### Calculated lattice parameter a, density, minimum direct gap and effective hole mass for crystals of space group P4/mmm that contain nitrogen

Here are lattice parameter a, density, minimum direct gap and effective hole mass for 6 crystals of space group P4/mmm that contain nitrogen. None of these are measured. They were calculated with r2SCAN in GPAW 26.7.0.

```
crystal	a (Å)	density (g/cm³)	minimum direct gap (eV)	hole mass (mₑ)
ScAlN2	3.0481	4.1	1.2	0.33
RbN3	3.7369	2.7	4.3	2.20
YAl5N6	3.0635	4.4	1.1	0.32
Al5InN6	2.9667	5.0	4.2	0.45
YSc5N6	3.2413	4.6	0.3	0.35
KN3	3.5381	2.0	4.1	2.04
```

- The largest minimum direct gap in the table belongs to RbN3. The smallest belongs to YSc5N6.
- As a rule, a larger effective hole mass comes with a larger minimum direct gap. The rule is not strict.
- YSc5N6 and ScAlN2 are one exception. The effective hole mass of YSc5N6 is larger (0.35 mₑ against 0.33 mₑ). But its minimum direct gap is smaller (0.3 eV against 1.2 eV).